## Point defects in crystals that contain silicon: substitution energy, maximum gap near the Fermi level, change in volume per atom and distance to the site's neighbours

The table lists the substitution energy, maximum gap near the Fermi level, change in volume per atom and distance to the site's neighbours of 14 point defects in crystals that contain silicon, calculated with PBEsol in VASP.

\begin{tabular}{lrrrrrr}
\hline
crystal & crystal structure & defect & substitution energy (eV) & max. gap near the Fermi level (eV) & change in volume (\%) & mean distance to neighbours (Å) \\
\hline
Ge2SiN4 & Imma & Bi-doped, cell of 28 atoms & 5.71 & 0.77 & 5.51 & 2.21 \\
Si3SnO8 & Pmmm & Ag-doped, cell of 36 atoms & 10.17 & 1.34 & 3.51 & 2.01 \\
SnSiO4 & P-42\_1m & Bi-doped, cell of 24 atoms & 3.32 & 0.93 & 3.33 & 2.16 \\
Si3Ge2SnN8 & C2 & Ga-doped, cell of 28 atoms & 3.12 & 2.08 & 2.13 & 1.91 \\
MgZnSi2O6 & R3 & Ga-doped, cell of 40 atoms & 1.85 & 3.47 & 1.69 & 1.99 \\
SiC & P6\_3mc & In-doped, +1\% biaxial strain in the (0001) plane, cell of 32 atoms & 4.23 & 1.58 & 1.58 & 2.12 \\
Si2SnN4 & Pm & Sb-doped, cell of 28 atoms & 5.96 & 0.63 & 1.51 & 2.04 \\
Si3Ge3N8 & R3 & Al-doped, cell of 28 atoms & 0.95 & 2.83 & 1.48 & 1.88 \\
Si3Sn3N8 & C2 & Ga-doped, cell of 28 atoms & 2.22 & 1.18 & 1.32 & 1.98 \\
Hf3Si3N8 & C2 & Ge-doped, cell of 28 atoms & 1.71 & 1.74 & 1.26 & 1.94 \\
Si5SnC6 & Cm & Ge-doped, cell of 36 atoms & 1.08 & 1.89 & 0.71 & 2.00 \\
SiPbC2 & P3m1 & Al-doped, cell of 36 atoms & 0.17 & 0.34 & 0.62 & 2.09 \\
Ru4Si3Ge & R3 & As-doped, cell of 32 atoms & 0.51 & 0.20 & 0.26 & 2.74 \\
Hf2Si3C5 & P3m1 & Zr-doped, cell of 40 atoms & 0.27 & 1.07 & 0.17 & 2.11 \\
\hline
\end{tabular}

Highest value of maximum gap near the Fermi level: Ga-doped MgZnSi2O6, 3.47 eV. Lowest value: As-doped Ru4Si3Ge, 0.20 eV. Crystals with a larger maximum gap near the Fermi level mostly have a smaller distance to the site's neighbours. Bi-doped SnSiO4 and Al-doped SiPbC2 run against this tendency. Bi-doped SnSiO4 has the larger maximum gap near the Fermi level, 0.93 eV against 0.34 eV, but its distance to the site's neighbours, 2.16 Å, is larger than the 2.09 Å of Al-doped SiPbC2.

The defects considered carry no charge, and the reference for exchanged atoms is the pure elements.